The values of band gap, density and mean nearest-neighbour distance in this table are calculated, not measured. They come from PBE+U runs in VASP 6.6.1 for 8 crystals that contain nickel. The mean atomic mass is not a calculated result. It follows from the formula.

```
crystal        structure  band gap (eV)  density (g/cm³)  mean nearest-neighbour distance (Å)  mean atomic mass (u)
NiO             P4_2/mmc            1.2            6.313                                1.877                  37.3
NiSbO3                R3            1.7            6.343                                2.052                  45.7
BaSrCoNiO5          Pmmm            0.0            5.975                                2.068                  47.0
CoNiO2              R-3m            2.8            6.539                                2.111                  37.4
LuNiP       half-Heusler            0.2            8.911                                2.521                  88.2
YNiSb       half-Heusler            0.0            7.105                                2.734                  89.8
LuNiBi      half-Heusler            0.0           11.390                                2.757                 147.5
Y2NiPtSb2          P-4m2            0.0            8.255                                2.778                 112.5
```

Sorting by mean nearest-neighbour distance roughly sorts by mean atomic mass in the same direction. The match is not exact. Compare CoNiO2 with NiSbO3. The mean nearest-neighbour distance of CoNiO2 is larger, at 2.111 Å versus 2.052 Å. Its mean atomic mass, at 37.4 u versus 45.7 u, is lower all the same.

Of all entries, Y2NiPtSb2 shows the largest mean nearest-neighbour distance (2.778 Å). The smallest mean nearest-neighbour distance belongs to NiO (1.877 Å). YNiSb and LuNiBi are close in mean nearest-neighbour distance: 2.734 Å and 2.757 Å. In mean atomic mass they are far apart: 89.8 u and 147.5 u.